**Crystals that contain boron: formation energy and volume per atom**

Below are 10 crystals that contain boron with their formation energy and volume per atom. The values come from PBE calculations in VASP 6.6.1. The mean atomic mass column is obtained from the formula, not from the calculations.

| crystal | structure | mean atomic mass (u) | formation energy (eV/atom) | volume per atom (Å³) |
|---|---|---|---|---|
| Sc2AlBN4 | R3m | 23.0 | −0.822 | 9.26 |
| YB6 | Pm-3m | 22.0 | −0.405 | 9.83 |
| DyFe4B4 | P4_2/n | 47.7 | −0.489 | 10.21 |
| DyCo4B | P6/mmm | 68.2 | −0.306 | 12.33 |
| La3Co13B2 | P6/mmm | 66.9 | −0.140 | 13.48 |
| B5SbAs2P2 | I-4m2 | 38.8 | −0.022 | 13.87 |
| Dy3V2B2C3 | I4/mmm | 64.7 | −0.251 | 13.99 |
| In2B2As3P | Fmm2 | 63.4 | 0.164 | 20.12 |
| In3Pt3BC | Amm2 | 119.1 | 0.252 | 21.47 |
| GaInB2Sb4 | Cm | 86.7 | 0.341 | 25.09 |

The extremes of volume per atom are GaInB2Sb4 with 25.09 Å³ and Sc2AlBN4 with 9.26 Å³. The formation energy and the volume per atom tend to rise together. Compare YB6 with DyFe4B4: the formation energy is −0.405 eV/atom and −0.489 eV/atom respectively, so YB6 has the higher formation energy, yet its volume per atom is smaller (9.83 Å³ against 10.21 Å³). Crystals that contain indium (3 of them) have an average volume per atom of 22.23 Å³, and the others one of 11.85 Å³. Calculations of this sort leave open whether all these crystals can be made. Some have so far existed only on paper.